The table lists the elastic constant C11 and entropy at 298 K of 12 crystals of space group I4_1md, calculated with PBEsol in VASP.

| crystal | C11 (GPa) | entropy at 298 K (J/(K·mol of atoms)) |
|---|---|---|
| LaAlGe | 115 | 34 |
| YAlGe | 127 | 32 |
| LaAlSi | 128 | 29 |
| NbAs | 294 | 27 |
| TaAs | 305 | 30 |
| MoAs | 324 | 28 |
| WAs | 333 | 33 |
| NbP | 345 | 21 |
| MoP | 406 | 22 |
| WP | 430 | 25 |
| NbN | 723 | 14 |
| TaN | 778 | 17 |

At 778 GPa, the elastic constant C11 of TaN is the highest in the table. That of LaAlGe, at 115 GPa, is the lowest. Where the elastic constant C11 is higher, the entropy at 298 K is usually lower. WAs has a higher elastic constant C11 than LaAlSi (333 GPa against 128 GPa). Its entropy at 298 K, at 33 J/(K·mol of atoms), is nevertheless higher than the 29 J/(K·mol of atoms) of LaAlSi. Likewise, WP does not follow the tendency relative to NbP. Its elastic constant C11 is higher (430 GPa against 345 GPa), and its entropy at 298 K is nevertheless higher (25 J/(K·mol of atoms) against 21 J/(K·mol of atoms)). For the 3 crystals that contain aluminium, the mean elastic constant C11 comes to 123 GPa. For the others it comes to 438 GPa. The elastic constant C11 decreases steadily along NbN 723 GPa, NbP 345 GPa, NbAs 294 GPa, where only one element changes down its group.